For 9 crystals that contain germanium, the table gives the formation energy and volume per atom obtained from PET-OMat-S calculations in UPET 0.3.1.

| crystal | formation energy (eV/atom) | volume per atom (Å³) |
|---|---|---|
| GeSnPb2Cl8 (P2/m) | -1.155 | 27.7 |
| Pt4SiGe (I4_1/amd) | -0.547 | 16.4 |
| Co2SiGe (P2_1) | -0.384 | 11.7 |
| Co2PdPtGe4 (Pm) | -0.306 | 15.1 |
| ZrWSi2Ge2 (C2) | -0.272 | 15.9 |
| AuGe2SbTe5 (P3m1) | -0.066 | 28.1 |
| SiGe5Sn2 (P3m1) | 0.076 | 26.5 |
| TaGeC2 (P3m1) | 0.226 | 13.3 |
| Ti8Ge7C (F-43m) | 0.309 | 22.3 |

Between the volume per atom and the formation energy, no clear relation can be seen in these results. Of all entries, AuGe2SbTe5 shows the largest volume per atom and Co2SiGe the smallest, with 28.1 Å³ and 11.7 Å³ respectively.

It remains open from calculations of this kind whether all these crystals can be made, since some exist only on paper.